The table lists 11 crystals that contain zinc with their volume per atom and density, calculated with PBE in VASP. Values of mean atomic mass follow directly from the chemical formula.

```
crystal           volume per atom (Å³)  density (g/cm³)  mean atomic mass (u)
Zn3Bi2 (P4mm)                     24.3              8.4                   123
SmZn3I2 (R-3m)                    26.3              6.3                   100
CsZn4Mo (P-6m2)                   27.3              5.0                    82
Zr2ZnN2 (P4/mmm)                  15.2              6.0                    55
Zn2S (R-3m)                       17.7              5.1                    54
ZnBe2Se3 (Cmmm)                   19.3              4.6                    53
ZnBe4Te (P4mm)                    14.0              4.5                    38
ZnBe4Se (P3m1)                    14.2              3.5                    30
Mg3Zn2O5 (P1)                      9.8              4.8                    28
Mg2ZnO3 (I-4m2)                   12.3              3.7                    27
Mg2ZnO3 (Immm)                     9.8              4.6                    27
```

Averaged over the 3 crystals that contain oxygen, the volume per atom is 10.6 Å³. Over the remaining crystals it is 19.8 Å³. A tendency is seen for the volume per atom to be larger in crystals whose mean atomic mass is higher. Zn3Bi2 and CsZn4Mo run against this. Zn3Bi2 has the higher mean atomic mass (123 u against 82 u), but its volume per atom, 24.3 Å³, is smaller than the 27.3 Å³ of CsZn4Mo.